# Crystals that contain yttrium, computed transverse speed of sound, mean nearest-neighbour distance, elastic constant C11 and elastic constant C12

This entry records calculated transverse speed of sound, mean nearest-neighbour distance, elastic constant C11 and elastic constant C12 for 7 crystals that contain yttrium. All values were obtained with PBE as implemented in VASP 6.6.1.

<table>
<tr><th>crystal</th><th>structure</th><th>transverse speed of sound (km/s)</th><th>mean nearest-neighbour distance (Å)</th><th>C11 (GPa)</th><th>C12 (GPa)</th></tr>
<tr><td>YTl3</td><td>Cu3Au type</td><td>1.21</td><td>3.3794</td><td>62.15</td><td>39</td></tr>
<tr><td>Y2CdSe4</td><td>spinel</td><td>1.92</td><td>2.7477</td><td>68.36</td><td>43</td></tr>
<tr><td>Y2Te2O</td><td>P-6m2</td><td>1.99</td><td>2.7354</td><td>96.71</td><td>51</td></tr>
<tr><td>Y2Te2Se</td><td>P-6m2</td><td>1.69</td><td>2.9539</td><td>68.31</td><td>54</td></tr>
<tr><td>YScN2</td><td>P4/nmm</td><td>5.06</td><td>2.2590</td><td>345.87</td><td>76</td></tr>
<tr><td>YSc4N5</td><td>I4/m</td><td>5.57</td><td>2.2344</td><td>372.74</td><td>92</td></tr>
<tr><td>Y3In2N5</td><td>R-3m</td><td>3.50</td><td>2.4067</td><td>303.40</td><td>97</td></tr>
</table>

Ordered by elastic constant C11, the crystals appear in exactly the reverse sequence of their order by mean nearest-neighbour distance, without exception.